Crystals that contain gallium and their density of states near the Fermi level, degree of spin polarisation near the Fermi level and net spin moment per atom

We use Quantum ESPRESSO with LDA to calculate the density of states near the Fermi level, degree of spin polarisation near the Fermi level and net spin moment per atom of 9 crystals that contain gallium. The table shows the results. For the geometry, we rely on a prior relaxation with PBEsol. We do not calculate the mean atomic mass. We take it from the formula of each crystal.

```
crystal    structure  mean atomic mass (u)  DOS within 0.2 eV of the Fermi level (states/eV per atom)  degree of spin polarisation (%)  net moment per atom (μB)
V2AlGaO6          R3                  29.5                                                       0.59                              4.6                      0.24
La2MnGa6       Fm-3m                  83.5                                                       0.35                              7.7                      0.25
GaCo2NiN      P4/mmm                  52.1                                                       0.75                             12.6                      0.26
MnGa2SiO6      P-6m2                  31.8                                                       0.18                              7.1                      0.42
GaFe3C         Pm-3m                  49.9                                                       1.03                             48.3                      0.58
Mn2GaNiN      P4/mmm                  50.5                                                       0.59                              6.4                      0.59
GaFe           P2_13                  62.8                                                       0.89                             36.5                      0.87
GaFe2Au      Heusler                  94.6                                                       0.97                             55.8                      1.09
GaFe2Co      Heusler                  60.1                                                       1.20                             59.4                      1.36
```

The highest density of states near the Fermi level we find is that of GaFe2Co, 1.20 states/eV per atom, and the lowest density of states near the Fermi level is that of MnGa2SiO6, 0.18 states/eV per atom. The degree of spin polarisation near the Fermi level and the density of states near the Fermi level mostly rise together: a higher degree of spin polarisation near the Fermi level usually comes with a higher density of states near the Fermi level. The trend breaks for MnGa2SiO6 and V2AlGaO6. Although the degree of spin polarisation near the Fermi level of MnGa2SiO6 is higher (7.1 %, compared with 4.6 % for V2AlGaO6), the density of states near the Fermi level of MnGa2SiO6 is lower (0.18 states/eV per atom, compared with 0.59 states/eV per atom).